Films that contain sulfur: surface energy and work function

Calculations with PBEsol in VASP 6.6.1 give the surface energy and work function of the 14 films that contain sulfur listed here.

| crystal | crystal structure | film | surface energy (J/m²) | work function (eV) |
|---|---|---|---|---|
| NbS2(101) | rutile | 8.7 Å | 0.5 | 5.303 |
| TiNbS4(010) | Cmmm | 8.4 Å | 0.4 | 5.243 |
| PdPtSe2S2(001) | P2_1/c | 8.4 Å | 0.7 | 5.098 |
| NiS(110) | rock salt | 9.9 Å | 0.9 | 5.017 |
| Zn3CdS4(010) | Amm2 | 14.0 Å | 1.4 | 4.893 |
| LiTiS2(10-10) | P-3m1 | 8.8 Å | 0.7 | 4.772 |
| PdSeS(010) | P2_1/c | 11.4 Å | 0.6 | 4.764 |
| Ti3S4(0001) | P6_3/m | 6.7 Å | 1.1 | 4.724 |
| InS(010) | Pnnm | 10.7 Å | 0.8 | 4.356 |
| PbS(110) | rock salt | 6.3 Å | 0.7 | 4.312 |
| Bi3Se2S(11-20) | P-3m1 | 6.8 Å | 0.4 | 4.263 |
| TaInS2(11-20) | P-6m2 | 8.2 Å | 1.3 | 4.157 |
| Be2Cd3TeS4(100) | I-4m2 | 5.8 Å | 0.4 | 4.139 |
| Ta2CS(11-20) | R-3m | 11.3 Å | 2.3 | 4.024 |

Among these crystals, the work function is largest for NbS2(101) and smallest for Ta2CS(11-20), at 5.303 eV and 4.024 eV respectively. The surface energy does not follow the work function in any clear way for these crystals.